The table lists the minimum direct gaps of 15 crystals of three elements, as calculated with B3LYP in VASP. Prior to these calculations, the structures were relaxed with PBEsol. The mean atomic mass is derived from the formula of each crystal rather than calculated.

<table>
<tr><th>crystal</th><th>structure</th><th>minimum direct gap (eV)</th><th>mean atomic mass (u)</th></tr>
<tr><td>LaH3O3</td><td>P6_3</td><td>6.191</td><td>27.1</td></tr>
<tr><td>BeTeO4</td><td>I-4</td><td>4.885</td><td>33.4</td></tr>
<tr><td>CdTiO3</td><td>R3c</td><td>4.506</td><td>41.7</td></tr>
<tr><td>ZrCdO3</td><td>R3c</td><td>4.651</td><td>50.3</td></tr>
<tr><td>Sr2SnO4</td><td>I4/mmm</td><td>5.272</td><td>51.1</td></tr>
<tr><td>ZrHfO4</td><td>Pmmn</td><td>6.203</td><td>55.6</td></tr>
<tr><td>YInN2</td><td>Cmmm</td><td>2.442</td><td>57.9</td></tr>
<tr><td>SrHfO3</td><td>cubic perovskite</td><td>6.008</td><td>62.8</td></tr>
<tr><td>Hf2SnO6</td><td>P-3m1</td><td>5.006</td><td>63.5</td></tr>
<tr><td>HfCdO3</td><td>R3c</td><td>4.527</td><td>67.8</td></tr>
<tr><td>AlIn2As3</td><td>P3m1</td><td>1.448</td><td>80.2</td></tr>
<tr><td>In2AsP</td><td>R3m</td><td>1.046</td><td>83.9</td></tr>
<tr><td>LiInTe2</td><td>P3m1</td><td>1.040</td><td>94.2</td></tr>
<tr><td>ZnCdTe2</td><td>P-4m2</td><td>2.093</td><td>108.2</td></tr>
<tr><td>BeHg2Te3</td><td>P3m1</td><td>1.051</td><td>132.2</td></tr>
</table>

The minimum direct gap of ZrHfO4, 6.203 eV, is the largest value in the table. At the other end, 1.040 eV is obtained for LiInTe2. When the crystals are compared by mean atomic mass, those with the higher values are mostly found to have a smaller minimum direct gap. This does not hold for every pair. SrHfO3 has a higher mean atomic mass than CdTiO3 (62.8 u against 41.7 u), but a larger minimum direct gap (6.008 eV against 4.506 eV). For ZrHfO4 and BeTeO4, too, the tendency does not hold. The mean atomic mass of ZrHfO4 is higher (55.6 u against 33.4 u), but a minimum direct gap of 6.203 eV is calculated for ZrHfO4, which is larger than the 4.885 eV obtained for BeTeO4. A mean minimum direct gap of 5.250 eV is found for the 9 crystals that contain oxygen, compared with 1.520 eV for the rest.